### Ionisation energy, minimum direct gap and electron affinity of films with (10-10) faces

Here is a table of 12 films with (10-10) faces with their ionisation energy, minimum direct gap and electron affinity, all calculated with HSE06@PBE in GPAW. All structures used here come from an earlier relaxation with PBEsol.

```
crystal         crystal structure             film  ionisation energy (eV)  minimum direct gap (eV)  electron affinity (eV)
BaNaBi(10-10)               P-62m           14.8 Å                     3.0                      0.8                     2.2
GaAs(10-10)              wurtzite           13.9 Å                     5.2                      1.5                     3.7
ZnSe(10-10)              wurtzite           13.8 Å                     6.3                      2.6                     3.7
SiGe(10-10)              wurtzite  6.8 Å, H-capped                     4.9                      1.7                     3.2
LiGaS2(10-10)               P-3m1           15.3 Å                     6.9                      2.4                     4.6
GaInS3(10-10)                 R32            7.3 Å                     7.1                      2.5                     4.7
AgCl(10-10)              wurtzite           14.6 Å                     7.5                      2.8                     4.7
BaNaP(10-10)                P-62m           13.6 Å                     2.8                      1.2                     1.6
Ga3As2P(10-10)             P6_3mc            6.8 Å                     5.4                      1.8                     3.5
ZnTe(10-10)                P6_3mc            3.7 Å                     5.9                      2.9                     3.1
MgZnO2(10-10)                R-3m            4.3 Å                     5.5                      2.5                     3.0
ZnS(10-10)                 P6_3mc            4.4 Å                     5.7                      1.8                     3.8
```

In most cases, a crystal whose ionisation energy is higher also has an electron affinity that is larger. ZnTe(10-10) and GaAs(10-10) are a case where the trend breaks. Although ZnTe(10-10) has the higher ionisation energy, at 5.9 eV versus 5.2 eV, its electron affinity is smaller, at 3.1 eV versus 3.7 eV. Splitting the table helps here: the 3 crystals that contain sulfur average 4.4 eV in electron affinity, the others 3.2 eV.